### Substitution energy and distance to the site's neighbours for point defects in crystals that contain cobalt

These are my PET-OMAD-S results from UPET 0.3.1 for 15 point defects in crystals that contain cobalt, listing the substitution energy and distance to the site's neighbours of each.

```
crystal      crystal structure                                                                defect  substitution energy (eV)  mean distance to neighbours (Å)
CoNi3Si8                I4/mmm                                            Sn-doped, cell of 24 atoms                       1.4                             2.45
Ti3Co2NiSi3               Amm2                                            Mg-doped, cell of 36 atoms                       1.6                             2.82
Al2Co                     P2/m                                            Si-doped, cell of 24 atoms                      −0.2                             2.63
TiCo2NiSi5                Imm2                                            Zr-doped, cell of 36 atoms                       0.6                             2.64
Ti4Co7Ge6                Im-3m                                            Al-doped, cell of 34 atoms                       0.3                             2.41
Y2CoAgSb2                  R3m                                            Pt-doped, cell of 24 atoms                      −1.6                             2.82
NbCo3               Cu3Au type                                            Zr-doped, cell of 32 atoms                       0.0                             2.58
Co4SiGe3                    R3                                            Sb-doped, cell of 32 atoms                       2.0                             2.69
TaCo3               Cu3Au type                                            Zr-doped, cell of 32 atoms                       0.4                             2.58
CoGe                     P2_13                                            As-doped, cell of 32 atoms                       0.4                             2.63
CoNiSi4                   R-3m                                            Zn-doped, cell of 24 atoms                       0.6                             2.38
CoSi2                 fluorite                                            Ti-doped, cell of 24 atoms                       0.0                             2.34
Co3NiSi8                 Pm-3m                                            Sn-doped, cell of 24 atoms                       1.6                             2.42
TaCo3Ni3Mo                Amm2                                            Ti-doped, cell of 32 atoms                      −0.4                             2.53
Co3RhSi4                    R3  Ir-doped, +1.6% biaxial strain in the (0001) plane, cell of 32 atoms                       0.3                             2.61
```

- In this set, the substitution energy and the distance to the site's neighbours don't seem to be connected in any obvious way.
- The mean substitution energy is 1.0 eV among the 8 crystals that contain silicon, against −0.2 eV among those that don't.
- I get the highest substitution energy for Sb-doped Co4SiGe3, 2.0 eV, and the lowest substitution energy for Pt-doped Y2CoAgSb2, −1.6 eV.

All defects here are neutral, with energies given for atoms exchanged with the pure elements.